Band gap and mean nearest-neighbour distance of crystals that contain bismuth

The table below lists the band gap and mean nearest-neighbour distance of 14 crystals that contain bismuth, calculated with r2SCAN+D3(BJ) in the unnamed code. The mean atomic mass follows from the formula, so it is not a calculated result.

\begin{tabular}{lrrrr}
\hline
crystal & structure & band gap (eV) & mean atomic mass (u) & mean nearest-neighbour distance (Å) \\
\hline
BaBiClO2 & Cmcm & 3.738 & 82.75 & 2.498 \\
BaBiIO2 & Cmcm & 3.404 & 101.04 & 2.574 \\
BiTeCl & P6\_3mc & 1.532 & 124.01 & 2.987 \\
BiS2 & C2/m & 1.340 & 91.03 & 2.434 \\
BiSbS3 & C2/m & 1.256 & 85.38 & 2.540 \\
LaBiS2O & P4/nmm & 1.117 & 85.60 & 2.516 \\
BiCl & C2/m & 0.742 & 122.22 & 2.831 \\
Bi5SbTe9 & Cm & 0.640 & 154.34 & 3.074 \\
Bi2Te3 & R3m & 0.591 & 160.15 & 3.094 \\
Mg2Bi3SbO12 & Cmm2 & 0.406 & 54.96 & 2.037 \\
Bi2Sb2Te5Se & Pm & 0.403 & 137.85 & 3.028 \\
LiIn2BiS2 & I-4m2 & 0.000 & 84.95 & 2.538 \\
Y2Bi2SbCl & P3m1 & 0.000 & 125.50 & 3.027 \\
Y2Bi2NCl & P3m1 & 0.000 & 107.54 & 2.825 \\
\hline
\end{tabular}

The mean nearest-neighbour distance is largest for Bi2Te3 and smallest for Mg2Bi3SbO12, with values of 3.094 Å and 2.037 Å. In general, the mean atomic mass tends to be higher where the mean nearest-neighbour distance is larger, though not in every case. LiIn2BiS2 goes against this trend. Its mean nearest-neighbour distance is larger than that of BiS2, 2.538 Å against 2.434 Å. Yet its mean atomic mass is lower, 84.95 u against 91.03 u.